This report covers 15 crystals of two elements. For each of them I calculated the volume per atom, formation energy, shear modulus and density with MACE-MPA-0 in MACE 0.3.16, and the table gives the values.

```
crystal	structure	volume per atom (Å³)	formation energy (eV/atom)	shear modulus (GPa)	density (g/cm³)
SiO2	I4_1/amd	8.94	-2.716	143.81	3.72
MgAu	CsCl type	17.99	-0.605	27.73	10.21
ZnS	NiAs type	16.64	-0.496	16.54	4.86
CdTe	wurtzite	36.86	-0.494	11.72	5.41
Cu3Pt	Cu3Au type	12.98	-0.139	57.35	12.34
Fe3Pt5	Pm	14.57	-0.132	71.28	16.28
MnNi	CsCl type	12.63	-0.072	67.32	7.47
Fe7Pt	Cmmm	12.55	-0.026	79.20	9.70
CoNi4	C2/m	10.95	-0.003	103.21	8.91
Ni3Ir	Pmm2	11.96	0.035	100.45	12.78
NiRh2	P-3m1	13.29	0.042	120.56	11.02
TlSb2	P6/mmm	29.77	0.056	8.57	8.33
NiIr	Imma	12.95	0.063	128.73	16.09
Si5Sn3	Pm	25.51	0.121	26.92	4.04
NiPt2	fluorite	16.03	0.217	20.11	15.50
```

I see a general tendency for a larger volume per atom to go with a lower shear modulus. The trend fails for NiRh2 and MnNi. NiRh2 leads in volume per atom, 13.29 Å³ to 12.63 Å³, and yet its shear modulus of 120.56 GPa is higher than the 67.32 GPa of MnNi. SiO2 comes out with the highest shear modulus in the table, 143.81 GPa, while the lowest shear modulus, 8.57 GPa, belongs to TlSb2. The mean shear modulus differs between the two groups, at 90.06 GPa for the 6 crystals that contain nickel and 49.24 GPa for all others.